Listed here are 11 crystals of space group P4/mmm that contain ruthenium with their lattice parameter a and density. These are calculated values, obtained with MS2 in VASP 6.6.1, not measurements. The mean atomic mass needs no calculation of this kind, since it is fixed by the formula of each crystal.

| crystal | a (Å) | density (g/cm³) | mean atomic mass (u) |
|---|---|---|---|
| AlRu3W2 | 2.884 | 13.8 | 116 |
| RhRu | 2.662 | 12.5 | 102 |
| TiTaRu2 | 3.074 | 12.1 | 108 |
| NbRu2Mo | 2.864 | 10.7 | 98 |
| AlRu3Mo2 | 2.888 | 10.3 | 87 |
| TaRuPb2O6 | 4.014 | 10.2 | 79 |
| TiRu2Mo | 2.965 | 10.0 | 86 |
| TiNbRu2 | 3.070 | 9.5 | 86 |
| Ti2AlRu3 | 3.036 | 8.5 | 71 |
| Sr2HfRuO6 | 4.007 | 7.1 | 55 |
| Ba2NbRuO6 | 4.080 | 7.0 | 56 |

The lattice parameter a and the density tend to run in opposite directions here. Where the lattice parameter a is larger, the density is mostly lower. TiTaRu2 and TiRu2Mo show an exception. The lattice parameter a is larger for TiTaRu2 (3.074 Å, against 2.965 Å for TiRu2Mo), yet the density of TiTaRu2 is higher: 12.1 g/cm³ against 10.0 g/cm³. Among these crystals the lattice parameter a is largest for Ba2NbRuO6 and smallest for RhRu, with values of 4.080 Å and 2.662 Å.